In this example we consider 8 films that contain aluminium. For each of them the electron affinity, minimum direct gap and ionisation energy were calculated at the revPBE level using SIESTA, and the results are collected in the following table. All structures had been relaxed beforehand, using PBEsol.

```
crystal             crystal structure    film  electron affinity (eV)  minimum direct gap (eV)  ionisation energy (eV)
Al2GaIn3As3P3(010)                 Cm  12.3 Å                     3.8                      1.6                     5.1
VAlC2(11-20)                   P6_3mc   4.9 Å                     3.8                      0.5                     4.2
AlGaInAs3(010)                     Cm   8.2 Å                     3.7                      1.4                     4.9
AlAs(10-10)                  wurtzite   6.9 Å                     3.6                      1.8                     5.2
ScAlInN3(11-20)                  P3m1   9.4 Å                     3.4                      0.4                     3.9
GaAlN2(11-20)                    P3m1   7.9 Å                     3.2                      2.3                     5.5
Sc3AlIn2N6(100)                  C2/m   9.5 Å                     3.1                      0.5                     3.6
ScAlN2(010)                      C2/m   7.6 Å                     2.7                      0.8                     3.4
```

The table suggests a connection between ionisation energy and minimum direct gap. Crystals with a higher ionisation energy usually show a larger minimum direct gap as well. Not every crystal fits this picture. For ScAlInN3(11-20) the ionisation energy is 3.9 eV, which is higher than the 3.4 eV of ScAlN2(010), but for ScAlN2(010) the minimum direct gap is 0.8 eV, and that of ScAlInN3(11-20), 0.4 eV, is smaller. Averaged over the 3 crystals that contain gallium, the minimum direct gap comes to 1.8 eV, compared with 0.8 eV for the others.